All entries in the table below, the band gap and volume per atom of 19 crystals that contain oxygen, are results of calculations with LDA performed in GPAW.

```
crystal    structure  band gap (eV)  volume per atom (Å³)
VOF              R-3           0.00                  10.1
ScTaO4         I-4m2           2.68                  12.7
Sr2NbWO6        P4/m           0.00                  12.3
Ba2CaPbO      P4/mmm           0.00                  28.0
LiAlO2           R3m           2.12                   9.9
NaLaHf2O6      Fm-3m           2.82                  13.2
TaVO5             Pm           0.74                  11.9
Zn2SiSnO6         R3           2.40                   9.5
Sr2TiSnO6       Pmm2           2.16                  12.2
HfTi2VO8          P2           0.00                  11.5
TiO        NiAs type           0.00                   9.2
HfTiPb2O6       Pmm2           2.20                  13.0
CaCuO2        P4/mmm           0.00                  11.1
WSiO4          F-43m           0.00                  21.6
CsGaO2         Fd-3m           2.80                  18.9
ZnBe3O4         Amm2           3.73                   8.2
ScInSeO2        P2/m           0.00                  16.0
YTaO4          P-4m2           2.31                  10.9
Sr2ZrSnO6     P4/mmm           4.02                  13.3
```

It is instructive to look at CaCuO2 and YTaO4. Their volume per atom hardly differs (11.1 Å³, 10.9 Å³), but the band gap of CaCuO2 is 0.00 eV and that of YTaO4 is 2.31 eV. The band gap does not follow the volume per atom in any recognisable way across this set. Averaged over the 3 crystals that contain tin, the band gap is 2.86 eV, compared with 1.21 eV for the remaining ones. It should be kept in mind that some of these crystals exist only on paper. The calculations do not show whether each of them can actually be made.